We calculated the Debye temperature, bulk modulus, longitudinal speed of sound and shear modulus of 13 crystals that contain hafnium with PBEsol. The calculations were run in VASP, and the results are collected in the table below.

\begin{tabular}{lrrrrr}
\hline
crystal & structure & elastic Debye temperature (K) & bulk modulus (GPa) & longitudinal speed of sound (km/s) & shear modulus (GPa) \\
\hline
HfSnS4 & Imma & 260.47 & 40.73 & 3.814 & 25.86 \\
ZrHfO4 & P2\_1/m & 454.91 & 198.99 & 5.982 & 77.29 \\
Hf3TiNi4Sn4 & P-43m & 360.81 & 139.46 & 4.990 & 81.28 \\
HfTiPb2O6 & P4/mmm & 448.46 & 184.98 & 5.746 & 95.08 \\
HfTiSn2O8 & C2/m & 547.71 & 206.84 & 6.967 & 97.70 \\
BaSrHf2O6 & Cmmm & 490.29 & 166.26 & 6.131 & 103.11 \\
HfFeSi & Pnma & 436.78 & 198.15 & 5.724 & 104.31 \\
Sr2HfFeO6 & Fm-3m & 567.58 & 187.65 & 6.863 & 108.17 \\
HfSi3O8 & Immm & 790.93 & 263.50 & 8.779 & 148.17 \\
HfTiCN & P3m1 & 598.45 & 260.42 & 6.935 & 155.48 \\
HfTaCN & P4/mmm & 553.71 & 314.97 & 6.381 & 201.57 \\
YHf2B6 & R-3m & 746.34 & 232.12 & 7.655 & 226.01 \\
LuHf2B6 & R-3m & 706.31 & 239.51 & 7.142 & 239.10 \\
\hline
\end{tabular}

Of the crystals listed, HfTaCN has the highest bulk modulus, at 314.97 GPa, and HfSnS4 has the lowest bulk modulus, at 40.73 GPa. As a rule, crystals with a higher bulk modulus also have a higher Debye temperature, though the tendency is not strict. Compare HfTaCN with YHf2B6: the bulk modulus of HfTaCN is higher (314.97 GPa against 232.12 GPa), while its Debye temperature is lower (553.71 K against 746.34 K). This runs against the tendency. Another case that does not follow the tendency involves HfFeSi and BaSrHf2O6. With 198.15 GPa, the bulk modulus of HfFeSi is higher than the 166.26 GPa of BaSrHf2O6, while the Debye temperature of HfFeSi is lower, 436.78 K against 490.29 K. The 3 crystals that contain tin have a mean bulk modulus of 129.01 GPa. For the others the mean is 224.66 GPa.